## Table of crystals of space group I-4m2 that contain arsenic with band gap and transverse speed of sound

Here are 15 crystals of space group I-4m2 that contain arsenic with their band gap and transverse speed of sound. These values come from PBE calculations run in VASP.

| crystal | band gap (eV) | transverse speed of sound (km/s) |
|---|---|---|
| AlIn2As2P | 0.45 | 2.629 |
| Ga3AsP2 | 1.05 | 3.286 |
| Ga3SbAs2 | 0.00 | 2.595 |
| Al2GaAs2P | 1.30 | 3.385 |
| In5As2P3 | 0.00 | 2.406 |
| In5AsP4 | 0.21 | 2.512 |
| In5Sb3As2 | 0.00 | 1.971 |
| LaScAs2O8 | 3.33 | 2.913 |
| Al2GaSbAs2 | 0.74 | 2.875 |
| AlGa2As2P | 1.07 | 3.201 |
| Y2AsPO8 | 4.05 | 3.532 |
| Al3AsP2 | 1.52 | 4.005 |
| In5Sb4As | 0.00 | 1.926 |
| Al2Ga3Sb2As3 | 0.18 | 2.729 |
| Ga3BiAs2 | 0.00 | 2.192 |

Compare LaScAs2O8 and Al2GaSbAs2. Their transverse speed of sound is almost equal, 2.913 km/s and 2.875 km/s, while the band gap is 3.33 eV for LaScAs2O8 and 0.74 eV for Al2GaSbAs2. On the whole, transverse speed of sound and band gap rise together here. Where the transverse speed of sound is higher, the band gap is usually larger as well.

Ga3AsP2 and LaScAs2O8 go against the trend. The transverse speed of sound is higher for Ga3AsP2 (3.286 km/s versus 2.913 km/s), but the band gap of Ga3AsP2 (1.05 eV) is smaller than that of LaScAs2O8 (3.33 eV). Splitting the table helps here: 5 crystals contain indium, with a mean band gap of 0.13 eV, while the others average 1.32 eV.